This table lists the maximum zone-centre phonon frequency without LO shift, minimum optical phonon frequency and density of 19 crystals of space group P6_3/mmc. We calculate all values with PET-OMat-S in UPET 0.3.1.

| crystal | max. phonon at Γ, no LO shift (cm⁻¹) | min. optical phonon at Γ (cm⁻¹) | density (g/cm³) |
|---|---|---|---|
| GdAlCu | 275 | 66.1 | 6.750 |
| Nb2MnCo3 | 357 | 83.4 | 8.985 |
| AlMo3C2 | 619 | 54.7 | 7.553 |
| CeIrAs | 228 | -28.5 | 10.966 |
| NiSiGe | 285 | -126.3 | 6.184 |
| TaPbTe3 | 169 | -70.5 | 8.433 |
| TiCoSn | 293 | 94.1 | 7.949 |
| TiRuSn | 276 | -86.0 | 8.746 |
| Ti2TaAlC2 | 651 | 54.0 | 6.917 |
| Ti2AlC | 649 | 92.8 | 3.995 |
| CaAuAs | 205 | -27.1 | 7.513 |
| Cu3Pt2 | 205 | 43.2 | 11.958 |
| Ni3Pd | 263 | 95.2 | 9.753 |
| CdCuP | 287 | -53.3 | 6.601 |
| AlInTe3 | 289 | -80.9 | 5.364 |
| ReB2 | 774 | 150.6 | 12.549 |
| Ga2CS | 456 | -25.0 | 5.642 |
| Ta3C2 | 657 | -58.0 | 14.017 |
| ScInS2 | 347 | 32.8 | 4.077 |

The table's highest density belongs to Ta3C2 (14.017 g/cm³), its lowest to Ti2AlC (3.995 g/cm³). The density and the minimum optical phonon frequency show no clear relation in this table. Averaged over the 5 crystals that contain aluminium, the density comes to 6.116 g/cm³. The other crystals give a mean of 8.812 g/cm³. When the phonon table shows a negative frequency, the calculation has found an imaginary mode, so the structure is not stable in its present form.